For 8 point defects in crystals that contain calcium, gap between filled and empty levels, distance to the site's neighbours and change in volume per atom were computed at the r2SCAN+rVV10 level using the unnamed plane-wave code and are summarized in the table.

```
crystal   crystal structure                      defect  gap between filled and empty levels (eV)  mean distance to neighbours (Å)  change in volume (%)
Ca2Ga2O5               Ima2  Pb-doped, cell of 36 atoms                                     0.000                            2.239                   5.0
CaTiO3                 Pnma   P-doped, cell of 40 atoms                                     0.664                            2.295                   4.7
CaV2O6                 C2/m  Se-doped, cell of 54 atoms                                     1.902                            2.187                   4.6
CaZnO2                P-4m2  Sn-doped, cell of 32 atoms                                     0.543                            2.192                   4.0
CaV2O5                 Pmmn   S-doped, cell of 32 atoms                                     0.621                            2.069                   3.6
CaAl2O4              P2_1/m  Hg-doped, cell of 56 atoms                                     0.824                            2.145                   3.2
Ba2CaWO6               I4/m   K-doped, cell of 30 atoms                                     0.000                            3.005                   0.2
SrCaSb               I4/mmm  Si-doped, cell of 30 atoms                                     0.000                            3.296                  -1.4
```

In most cases the distance to the site's neighbours is smaller where the gap between filled and empty levels is larger. Compared with Sn-doped CaZnO2, P-doped CaTiO3 has a larger gap between filled and empty levels (0.664 eV against 0.543 eV), while its distance to the site's neighbours is larger (2.295 Å against 2.192 Å).